## Density, density of states near the Fermi level and mean nearest-neighbour distance in crystals that contain boron

Here we look at 9 crystals that contain boron. The table shows their density, density of states near the Fermi level and mean nearest-neighbour distance. We calculated these values with PBEsol, using Quantum ESPRESSO. The column with the mean atomic mass needs no calculation. You can get it from the formula alone.

\begin{tabular}{lrrrrr}
\hline
crystal & structure & density (g/cm³) & DOS within 0.2 eV of the Fermi level (states/eV per atom) & mean nearest-neighbour distance (Å) & mean atomic mass (u) \\
\hline
InBSBr4 & F-43m & 3.89 & 1.89 & 2.5282 & 68.19 \\
ScIn3B3 & R3m & 4.93 & 0.40 & 2.0175 & 60.26 \\
CrMoB8 & C2/m & 4.96 & 0.10 & 1.8248 & 23.44 \\
InBSbP & Pmm2 & 5.47 & 0.44 & 2.1949 & 69.59 \\
VB & Cmcm & 5.79 & 0.30 & 1.9981 & 30.88 \\
YNi2GeB2 & I4/mmm & 6.46 & 0.34 & 2.1498 & 50.09 \\
MoB2 & P6\_3/mmc & 7.23 & 0.21 & 1.9295 & 39.19 \\
FeNiB & Ima2 & 8.03 & 0.79 & 2.1116 & 41.78 \\
FeNiW4B4 & C2/m & 14.63 & 0.38 & 2.0878 & 89.31 \\
\hline
\end{tabular}

The density is highest for FeNiW4B4. Its value is 14.63 g/cm³. The density is lowest for InBSBr4. Its value is 3.89 g/cm³. The density does not rise or fall in any clear way with the density of states near the Fermi level. For these crystals, the two seem unrelated.